Calculated entropy at 298 K and Debye temperature for crystals that contain potassium

For 17 crystals that contain potassium, the table gives the entropy at 298 K and Debye temperature as calculated with PET-OMAD-S in UPET 0.3.1.

```
crystal       structure  entropy at 298 K (J/(K·mol of atoms))  elastic Debye temperature (K)
RbKMg2F6          Fm-3m                                   25.4                         493.88
KLiS             P4/nmm                                   29.4                         354.90
KYS2               R-3m                                   32.1                         339.73
CsK2La3S6          C2/m                                   39.2                         238.34
K4BrCl3           Pm-3m                                   44.1                         212.79
KLiTe          P6_3/mmc                                   40.1                         212.31
K2HgO2           I4/mmm                                   35.2                         208.38
KYTe2              R-3m                                   44.3                         199.42
RbKCl2           P4/mmm                                   45.5                         196.60
Rb3KCl4           Pm-3m                                   46.9                         184.85
KHgAs          P6_3/mmc                                   48.3                         183.42
KNaTe            P4/nmm                                   45.4                         175.61
K4TeSe           P4/mmm                                   46.7                         173.60
K2Te       antifluorite                                   48.5                         150.80
K2AuSb             Cmcm                                   50.7                         131.23
KBi2        cubic Laves                                   56.7                         130.97
KAu3Se2           P-3m1                                   51.0                         101.19
```

KBi2 has the highest entropy at 298 K in the table, 56.7 J/(K·mol of atoms), and RbKMg2F6 has the lowest entropy at 298 K, 25.4 J/(K·mol of atoms). Where the entropy at 298 K is higher, the Debye temperature tends to be lower. Compare K4BrCl3 and K2HgO2. The entropy at 298 K of K4BrCl3 is higher, 44.1 J/(K·mol of atoms) against 35.2 J/(K·mol of atoms), but its Debye temperature is higher: 212.79 K against 208.38 K. The trend fails for Rb3KCl4 and KNaTe too. Here Rb3KCl4 carries the higher entropy at 298 K (46.9 J/(K·mol of atoms) against 45.4 J/(K·mol of atoms)), while the Debye temperature of Rb3KCl4, 184.85 K, is higher than the 175.61 K of KNaTe. The mean entropy at 298 K comes to 33.6 J/(K·mol of atoms) for the 3 crystals that contain sulfur, against 44.9 J/(K·mol of atoms) for the rest.